### Crystals that contain niobium: elastic constant C44, electron–phonon coupling constant and elastic constant C13

The values of elastic constant C44, electron–phonon coupling constant and elastic constant C13 in the table come from PBEsol calculations in the unnamed code on 15 crystals that contain niobium.

| crystal | C44 (GPa) | electron–phonon coupling λ | C13 (GPa) |
|---|---|---|---|
| TaNbMoP3 (P3m1) | 201 | 0.268 | 169 |
| Ti2TaNbC4 (P4/mmm) | 192 | 0.492 | 115 |
| TiTa2NbC4 (I-4m2) | 190 | 0.630 | 123 |
| TiTaNb2C4 (I-4m2) | 188 | 0.632 | 117 |
| TaNbVN3 (P-6) | 175 | 0.187 | 150 |
| HfNbV2N4 (P3m1) | 150 | 0.183 | 172 |
| Nb2GaC (P6_3/mmc) | 145 | 0.381 | 144 |
| Ti3NbAl2N2 (P3m1) | 137 | 0.320 | 104 |
| Nb4CN2 (I4/mmm) | 128 | 0.715 | 136 |
| NbCu6Mo (P4/mmm) | 120 | 0.372 | 181 |
| ZrHf2NbN4 (I-4m2) | 117 | 1.493 | 112 |
| TaNb2WC2 (P3m1) | 109 | 0.369 | 157 |
| Nb3CN (R3m) | 103 | 0.950 | 197 |
| ZrNbN (P3m1) | 83 | 0.236 | 122 |
| Ta2Nb4C3 (P-3m1) | 73 | 0.286 | 134 |

The electron–phonon coupling constant does not follow the elastic constant C13 in any clear way here. The table places ZrHf2NbN4 at the top in electron–phonon coupling constant, with 1.493, and HfNbV2N4 at the bottom, with 0.183.